**Computed density, mean nearest-neighbour distance and band gap for crystals that contain gallium**

For 10 crystals that contain gallium, the density, mean nearest-neighbour distance and band gap were calculated with PBE in Quantum ESPRESSO. The values are collected in the following table.

| crystal | density (g/cm³) | mean nearest-neighbour distance (Å) | band gap (eV) |
|---|---|---|---|
| Al2Ga2AsP3 (Pmm2) | 3.49 | 2.39 | 1.38 |
| Sc2GaN3 (P3m1) | 4.12 | 2.04 | 2.00 |
| MgScGaO4 (R3m) | 4.16 | 1.99 | 3.14 |
| Al2GaInN4 (P222_1) | 5.05 | 1.95 | 1.82 |
| Ga3InSb4 (P-43m) | 5.34 | 2.72 | 0.00 |
| Ga2B3SbN6 (P3m1) | 5.48 | 1.72 | 0.00 |
| ScGaInN3 (I4mm) | 6.50 | 2.13 | 0.74 |
| GaNi (CsCl type) | 8.57 | 2.53 | 0.00 |
| GaBiO3 (cubic perovskite) | 9.15 | 2.11 | 1.26 |
| GaMo6Sb (Pm-3) | 9.96 | 2.55 | 0.00 |

Crystals with a higher density tend to have a smaller band gap. The comparison of GaBiO3 with Ga3InSb4 departs from the trend: the density is 9.15 g/cm³ for GaBiO3 and 5.34 g/cm³ for Ga3InSb4, but the band gap is 1.26 eV and 0.00 eV, so GaBiO3 has the larger value. Likewise, MgScGaO4 has a higher density than Al2Ga2AsP3 (4.16 g/cm³ versus 3.49 g/cm³), while its band gap is larger, at 3.14 eV against 1.38 eV. Of the crystals in the table, 3 contain antimony. Their mean band gap is 0.00 eV, against 1.48 eV for the others.